This table gives the transverse speed of sound, shear modulus and Poisson's ratio of 9 crystals of space group Ama2 that contain germanium. Every value was computed with PET-OMat-S using UPET.

```
crystal	transverse speed of sound (km/s)	shear modulus (GPa)	Poisson's ratio
Nb2MnGe	3.0	74.3	0.3127
Mn2FeGe	2.9	70.6	0.2654
Hf3TaSiGe	2.8	98.6	0.2275
Zn2GeSnAs4	2.4	29.1	0.2680
MgGePb2N4	2.0	28.9	0.3641
CuAgHgGeS4	1.7	14.8	0.3727
Ag2HgGeTe3Se	1.4	12.8	0.3487
CuAgHgGeSe4	1.4	12.5	0.3787
CuAgHgGeTe4	1.3	10.4	0.3794
```

Values of Poisson's ratio range from 0.2275 for Hf3TaSiGe up to 0.3794 for CuAgHgGeTe4. As a rule, though not always, the entries with a higher shear modulus show a lower Poisson's ratio. For Nb2MnGe (shear modulus 74.3 GPa, Poisson's ratio 0.3127) and Mn2FeGe (shear modulus 70.6 GPa, Poisson's ratio 0.2654), the tendency fails: the higher shear modulus belongs to Nb2MnGe, yet its Poisson's ratio is higher. Mean Poisson's ratio: 0.3699 for the 4 crystals that contain silver, 0.2875 for the others. Close in shear modulus, at 29.1 GPa and 28.9 GPa, the crystals Zn2GeSnAs4 and MgGePb2N4 still differ markedly in Poisson's ratio, with 0.2680 and 0.3641.